Below you'll find electron affinity and ionisation energy of 10 films that contain germanium, as calculated with LDA in CP2K 2026.2. The crystal structures had been relaxed with r2SCAN before these calculations.

```
crystal             crystal structure             film  electron affinity (eV)  ionisation energy (eV)
Mg2Ge(111)               antifluorite            3.7 Å                   3.093                     3.7
Si3Ge3Sn2C2(11-20)                R3m            3.7 Å                   4.559                     4.6
GeO2(001)                      rutile            7.2 Å                   6.591                     7.0
GeC5(11-20)                      P3m1            5.5 Å                   4.987                     5.0
SiGe2(100)                       Imma  7.9 Å, H-capped                   3.024                     4.3
Ge2BiSbTe5(010)                    Cm           12.1 Å                   4.255                     4.9
ZnGeN2(11-20)                     R3m            6.4 Å                   5.130                     5.9
GeSn5C4(11-20)                    R3m            3.7 Å                   4.406                     5.2
SiGe(001)                        C2/c  4.8 Å, H-capped                   2.999                     4.9
GeSiC2(100)                     P-4m2  7.9 Å, H-capped                   2.441                     4.6
```

Mostly, the crystals with a higher ionisation energy also show a larger electron affinity. An exception shows up with GeSiC2(100), whose ionisation energy of 4.6 eV is higher than that of Mg2Ge(111) (3.7 eV). Its electron affinity, 2.441 eV, is nonetheless smaller than the 3.093 eV of Mg2Ge(111). GeO2(001) has the highest ionisation energy here (7.0 eV), and Mg2Ge(111) the lowest (3.7 eV).